## Density and shear modulus of crystals of space group C2/m

The following table gives calculated values of density and shear modulus for 18 crystals of space group C2/m. All values were obtained with LDA in the unnamed code. As a rule, LDA yields volumes a little below measured values and, accordingly, densities a little above them.

| crystal | density (g/cm³) | shear modulus (GPa) |
|---|---|---|
| GeSn3Se2S6 | 4.8 | 28.4 |
| V2Cd2O7 | 4.9 | 28.9 |
| Cu3Au4PdSn4 | 12.4 | 35.2 |
| LaScO3 | 5.6 | 44.3 |
| Ga3InCu4O8 | 6.6 | 57.4 |
| CrAuO2 | 10.5 | 57.6 |
| HfCd2SnO6 | 8.5 | 59.8 |
| TiO2 | 3.8 | 67.0 |
| TiTaAl2 | 7.5 | 73.4 |
| HfSnPb2O6 | 10.1 | 77.0 |
| Co3Ni2Si10 | 5.2 | 85.3 |
| NaCrO2 | 4.7 | 88.3 |
| LiCrO2 | 4.7 | 89.0 |
| HfSiGe2O8 | 7.0 | 138.1 |
| WSiGe2O8 | 7.2 | 153.8 |
| TiNbN2 | 7.2 | 179.8 |
| Ti2NbN3 | 6.7 | 194.3 |
| Ti6C5N | 5.2 | 214.6 |

The density is highest for Cu3Au4PdSn4, at 12.4 g/cm³, and lowest for TiO2, at 3.8 g/cm³. The density and the shear modulus show no discernible correlation here. Although the density of Ga3InCu4O8 (6.6 g/cm³) is close to that of Ti2NbN3 (6.7 g/cm³), their shear modulus differs markedly: 57.4 GPa against 194.3 GPa.